### Survey of volume per atom, formation energy and density across crystals of space group P-6m2 that contain oxygen

For each of 12 crystals of space group P-6m2 that contain oxygen, the volume per atom, formation energy and density given in the table were obtained from PBEsol calculations carried out with SIESTA 5.4.2.

| crystal | volume per atom (Å³) | formation energy (eV/atom) | density (g/cm³) |
|---|---|---|---|
| Na6SiO | 22.001 | −0.2311 | 1.7 |
| Na6CO | 17.844 | 0.1221 | 1.9 |
| Na4SrCO | 20.444 | 0.0680 | 2.4 |
| Li2AgSbO4 | 13.114 | −1.0579 | 4.9 |
| K2NbAuO4 | 16.837 | −1.6106 | 5.3 |
| Ga2CO | 11.783 | −0.3977 | 5.9 |
| Li2TaAgO4 | 12.758 | −1.7002 | 6.0 |
| ScTlCu2O4 | 13.915 | −1.4975 | 6.6 |
| Lu2ScGaO6 | 12.523 | −3.2326 | 7.4 |
| NbAg2AuO4 | 14.219 | −0.9160 | 8.3 |
| Ga2CuAuO4 | 11.564 | −1.3131 | 8.3 |
| W2CO | 10.698 | −0.4087 | 15.4 |

Among the crystals in the table, W2CO has the highest density, at 15.4 g/cm³, and Na6SiO has the lowest density, at 1.7 g/cm³. The data suggest an inverse tendency: where the density is higher, the volume per atom is usually smaller.

An exception is NbAg2AuO4. Its density (8.3 g/cm³) is higher than that of Ga2CO (5.9 g/cm³), yet its volume per atom, 14.219 Å³, is larger than the 11.783 Å³ of Ga2CO. Of the two, NbAg2AuO4 is denser even though its atoms occupy more volume. The reason is the mean atomic mass, 71.20 u for NbAg2AuO4 and 41.86 u for Ga2CO. Taking separately the 3 crystals that contain sodium, one finds a mean density of 2.0 g/cm³ for them and of 7.6 g/cm³ for the rest.